Survey of effective electron mass and electronic permittivity across crystals of three elements

This section reports calculated effective electron mass and electronic permittivity for 7 crystals of three elements. All values come from PBEsol calculations carried out in VASP.

```json
[
  {"crystal": "K2HgF4 (I4/mmm)", "electron mass (mₑ)": 0.7, "electronic relative permittivity": 2.5},
  {"crystal": "InHF2 (P4/mmm)", "electron mass (mₑ)": 0.3, "electronic relative permittivity": 2.8},
  {"crystal": "CsRbO2 (Imm2)", "electron mass (mₑ)": 0.6, "electronic relative permittivity": 3.0},
  {"crystal": "Si3SnO8 (P2/m)", "electron mass (mₑ)": 0.4, "electronic relative permittivity": 3.8},
  {"crystal": "Ba4TeS3 (Pm-3m)", "electron mass (mₑ)": 0.4, "electronic relative permittivity": 5.4},
  {"crystal": "Ga3AlN4 (P3m1)", "electron mass (mₑ)": 0.2, "electronic relative permittivity": 5.5},
  {"crystal": "AlCuS2 (I-42d)", "electron mass (mₑ)": 0.2, "electronic relative permittivity": 6.8}
]
```

- Crystals with a higher electronic permittivity tend, on the whole, to have a smaller effective electron mass.
- One departure from the trend involves Si3SnO8 and InHF2. The electronic permittivity is 3.8 for Si3SnO8 and 2.8 for InHF2, whereas the effective electron mass is 0.4 mₑ and 0.3 mₑ respectively, so the effective electron mass of Si3SnO8 is larger despite its higher electronic permittivity.
- In terms of electronic permittivity, AlCuS2 (6.8) and K2HgF4 (2.5) mark the two ends of the range.